**Computed density of states near the Fermi level and work function across films with (100) faces**

Below you'll find density of states near the Fermi level and work function of 16 films with (100) faces, as calculated with PBE in GPAW 26.7.0.

| crystal | crystal structure | film | DOS within 0.2 eV of the Fermi level (states/eV per atom) | work function (eV) |
|---|---|---|---|---|
| PtIrO4(100) | P-42_1m | 6.9 Å | 0.83 | 6.6 |
| Co2MoB4(100) | Immm | 6.0 Å | 0.51 | 5.2 |
| NiIrSi2(100) | Pmn2_1 | 7.0 Å | 0.52 | 4.8 |
| Cu2As(100) | P4/nmm | 9.6 Å | 0.33 | 4.8 |
| Pd3SiSn2(100) | – | 9 Å, Si at the surface | 0.47 | 4.7 |
| Ni2Ge(100) | Pnma | 7.7 Å | 0.72 | 4.6 |
| InNi2Sb(100) | Pmn2_1 | 5.7 Å | 0.69 | 4.5 |
| AlCu(100) | C2/m | 4.0 Å | 0.46 | 4.2 |
| MnCuSb(100) | – | 8 Å, Mn at the surface | 0.77 | 4.2 |
| HfTiSi2(100) | Pmn2_1 | 3.7 Å | 0.72 | 4.1 |
| LaIrSi3(100) | I4mm | 4.3 Å | 0.65 | 4.1 |
| InBi(100) | – | 7 Å, Bi at the surface | 0.60 | 4.0 |
| TiNbO4(100) | I-4m2 | 3.9 Å | 0.44 | 4.0 |
| TaGa3(100) | I4/mmm | 3.8 Å | 0.77 | 3.9 |
| CaBe2Ge2(100) | P4/nmm | 4.0 Å | 0.49 | 3.8 |
| TiAl2Cu(100) | Imm2 | 8.2 Å | 0.88 | 3.7 |

For TiAl2Cu(100) the work function is 3.7 eV, the smallest in the set, whereas PtIrO4(100) reaches 6.6 eV, the largest. No clear trend links density of states near the Fermi level to work function in this set. For the 3 entries that contain iridium, the mean work function comes to 5.2 eV. The remaining crystals average 4.3 eV.